# Calculated minimum direct gap and mean nearest-neighbour distance, crystals of space group Fm-3m

I computed minimum direct gap and mean nearest-neighbour distance for 13 crystals of space group Fm-3m with PBE, using VASP. The results are in the table.

```
crystal,minimum direct gap (eV),mean nearest-neighbour distance (Å)
Mg2ZrTiO6,1.06,2.12
Cs2TeI6,1.72,3.26
HfTiSn2O6,1.82,2.16
Cs2PtCl6,2.03,2.66
KPb2IO6,2.20,2.18
Cs2TlBiCl6,2.22,3.03
Rb2YAuCl6,2.49,2.88
K2YAuCl6,2.51,2.87
Cs2ScAgCl6,3.34,2.79
Rb2ZrCl6,3.64,2.75
Cs2RbYCl6,4.96,2.98
Cs2RbGaF6,5.91,2.30
Cs2GeF6,6.00,2.16
```

The mean nearest-neighbour distance is largest for Cs2TeI6, with 3.26 Å, and smallest for Mg2ZrTiO6, with 2.12 Å. I find no clear relation between the minimum direct gap and the mean nearest-neighbour distance in this table. The minimum direct gap hardly differs between KPb2IO6 (2.20 eV) and Cs2TlBiCl6 (2.22 eV). The mean nearest-neighbour distance does: 2.18 Å against 3.03 Å.